The table lists minimum direct gaps for 11 crystals of space group R3m, calculated with r2SCAN in VASP. Structures: relaxed with PBE prior to the calculations reported here. Mean atomic masses are taken from the formulas, not from the calculations.

```
crystal     mean atomic mass (u)  minimum direct gap (eV)
Si4SnC5                     29.1                      2.9
Si9Ge                       32.5                      1.7
Zr2Co2BiSb                 105.2                      1.1
Al6GaAs7                    54.0                      1.6
Ga7As3P4                    59.8                      1.3
Zn2TeSe                     84.3                      1.0
AlInSbAs                    84.6                      0.3
Al8AsP7                     31.7                      2.6
Si5Ge3                      44.8                      1.2
GeSiC2                      31.2                      3.1
Zr2Fe2AsI                   82.7                      0.9
```

The largest minimum direct gap in the table belongs to GeSiC2 (3.1 eV), the smallest minimum direct gap to AlInSbAs (0.3 eV). The table shows a tendency for the mean atomic mass to be lower in crystals whose minimum direct gap is larger.

An exception is Zr2Co2BiSb: its minimum direct gap is larger than that of Zr2Fe2AsI (1.1 eV against 0.9 eV), but its mean atomic mass is higher (105.2 u against 82.7 u). Among the 4 crystals that contain silicon, the minimum direct gap averages 2.2 eV. The other crystals average 1.3 eV.

Some of these crystals exist only on paper, and calculations of this kind do not show which of them can be made.